I ran HSE06 calculations in the unnamed plane-wave code on 14 crystals that contain germanium to get their band gaps. The table gives the results. Before these calculations I relaxed the structures with rVV10. The column with mean atomic mass is taken from the formula, not from any calculation.

```
crystal          structure  mean atomic mass (u)  band gap (eV)
GeSnTe              P2_1/m                   106          0.000
Ge2TeSe               P2/m                    88          0.182
Ge2Sb2Te5            P-3m1                   114          0.588
GeSnTeSe               R3m                    99          0.778
Ge4SnTe4S              R3m                    95          0.966
GeP                   C2/m                    52          0.974
GeSnBi4S8             C2/m                    92          1.031
Ge3Sn2Pb3Te2Se6         Cm                   113          1.228
Sc2Ge2Se5            P-3m1                    70          1.246
ZnGeO2              P2_1/m                    43          1.917
GeSe2                I-42d                    77          2.007
GeSn3O4                 Cm                    62          2.194
GeO                 Cmc2_1                    44          2.731
GeSnO4               P-3m1                    43          2.989
```

The largest band gap here belongs to GeSnO4, at 2.989 eV. At the other end is GeSnTe, with 0.000 eV. Crystals with a higher mean atomic mass mostly have a smaller band gap, though not without exceptions.

Compare Ge3Sn2Pb3Te2Se6 with Ge2TeSe: the first has the higher mean atomic mass (113 u against 88 u) and still the larger band gap (1.228 eV against 0.182 eV). I see the same kind of exception for GeSe2 and GeP. With 77 u, GeSe2 has a higher mean atomic mass than GeP with 52 u, but its band gap of 2.007 eV is larger than the 0.974 eV of GeP. Averaged over the 4 crystals that contain oxygen, the band gap is 2.458 eV. For the rest it is 0.900 eV.

I cannot tell from these calculations whether every one of these crystals can be made. Some are known only on paper.